Crystals that contain tin and their density, formation energy and volume per atom

This table holds the density, formation energy and volume per atom of 9 crystals that contain tin. The numbers come from PBEsol calculations run in SIESTA.

\begin{tabular}{lrrrr}
\hline
crystal & structure & density (g/cm³) & formation energy (eV/atom) & volume per atom (Å³) \\
\hline
GeSn3O8 & Pmmm & 6.5 & -1.5908 & 11.9 \\
Cu3Sn & Fm-3m & 9.2 & 0.0546 & 14.0 \\
Cu3Au3Sn2 & Pm & 12.7 & -0.0242 & 16.6 \\
CoCu5Sn6 & P-3m1 & 8.4 & 0.0133 & 17.9 \\
YZnSn & Imma & 7.0 & -0.4796 & 21.5 \\
Si5Sn & P3m1 & 3.2 & 0.0998 & 22.5 \\
ZnSnAsP & Pmm2 & 5.0 & -0.1060 & 24.1 \\
MgSnSb2 & Ima2 & 6.0 & -0.0826 & 26.8 \\
SrSn2As2 & R-3m & 5.7 & -0.6197 & 27.6 \\
\hline
\end{tabular}

Crystals with a larger volume per atom tend to have a lower density. The trend is not strict. For Cu3Au3Sn2 the volume per atom is 16.6 Å³, for GeSn3O8 it is 11.9 Å³. So Cu3Au3Sn2 has the larger volume per atom. But the density of Cu3Au3Sn2 (12.7 g/cm³) is higher than that of GeSn3O8 (6.5 g/cm³). Density is the mean atomic mass over the volume per atom. For Cu3Au3Sn2 the mean mass is 127.4 u. For GeSn3O8 it is 46.4 u. The heavier atoms make Cu3Au3Sn2 denser, although its volume per atom is larger. The volume per atom spans from 11.9 Å³ for GeSn3O8 to 27.6 Å³ for SrSn2As2. The mean volume per atom is 16.2 Å³ for the 3 crystals that contain copper. It is 22.4 Å³ for the remaining crystals.